The table lists the density of states near the Fermi level and maximum atomic spin moment of 7 point defects in crystals that contain cobalt. All values were calculated with rev-vdW-DF2 in VASP 6.6.1. The crystal structures were relaxed with PBEsol before these calculations.

```
crystal    crystal structure                                             defect  DOS within 0.4 eV of the Fermi level (states/eV per atom)  max. spin moment of an atom (μB)
TiNbCo4                F-43m                Ti-on-Nb antisite, cell of 24 atoms                                                       1.45                              0.05
CoNiSi4                 R-3m  Co-on-Si antisite (4-fold site), cell of 24 atoms                                                       0.39                              1.17
CoCu5                  P-3m1                                             20% Pd                                                       0.65                              1.67
Co3Si               P6_3/mmc                         Mn-doped, cell of 24 atoms                                                       1.25                              1.99
Co9Cu5                  P3m1                                           11.1% Fe                                                       0.89                              2.19
Fe3Co5Pd2               P3m1                                           16.7% Cu                                                       1.27                              2.60
FeCo2Si              Heusler                         Zn-doped, cell of 32 atoms                                                       1.04                              2.69
```

In the table, the density of states near the Fermi level ranges from 0.39 states/eV per atom for the Co-on-Si antisite in CoNiSi4 to 1.45 states/eV per atom for the Ti-on-Nb antisite in TiNbCo4. So the Ti-on-Nb antisite in TiNbCo4 has the highest density of states near the Fermi level and the Co-on-Si antisite in CoNiSi4 the lowest density of states near the Fermi level. Looking at the maximum atomic spin moment and the density of states near the Fermi level together, we find no clear relation between them.